## Computed outward shift of the neighbours and maximum shift of a host atom for point defects in crystals that contain germanium

Calculated values of outward shift of the neighbours and maximum shift of a host atom for 7 point defects in crystals that contain germanium are given below. All runs used PBEsol in GPAW.

```
crystal     crystal structure                                                       defect  mean outward shift of neighbours (Å)  max. shift of a host atom (Å)
Si7Ge                      R3                                 Ge vacancy, cell of 31 atoms                                 -0.46                          1.186
Si2Ge                      Cm                   Si vacancy (site 2 of 8), cell of 35 atoms                                 -0.25                          0.449
SiGe3                    P3m1                   Ge vacancy (site 8 of 9), cell of 47 atoms                                 -0.35                          0.399
Ge2TeS                    R3m            Te-on-Ge antisite (6-fold site), cell of 28 atoms                                  0.18                          0.368
InCuGeSe4                 I-4                          Cu-on-In antisite, cell of 35 atoms                                 -0.23                          0.251
W3MoSi6Ge2                 Pm    Si vacancy (next to 1 Mo, 5 Si and 4 W), cell of 23 atoms                                 -0.03                          0.152
SiGe2Sn                  P3m1  Ge-on-Sn antisite (next to 1 Ge and 3 Si), cell of 32 atoms                                 -0.12                          0.136
```

The table showed a tendency for the maximum shift of a host atom to be smaller in crystals whose outward shift of the neighbours was larger. The Te-on-Ge antisite in Ge2TeS and the Ge-on-Sn antisite in SiGe2Sn were one exception. Although the Te-on-Ge antisite in Ge2TeS had the larger outward shift of the neighbours (0.18 Å, against -0.12 Å for the Ge-on-Sn antisite in SiGe2Sn), its maximum shift of a host atom of 0.368 Å was larger than the 0.136 Å of the Ge-on-Sn antisite in SiGe2Sn.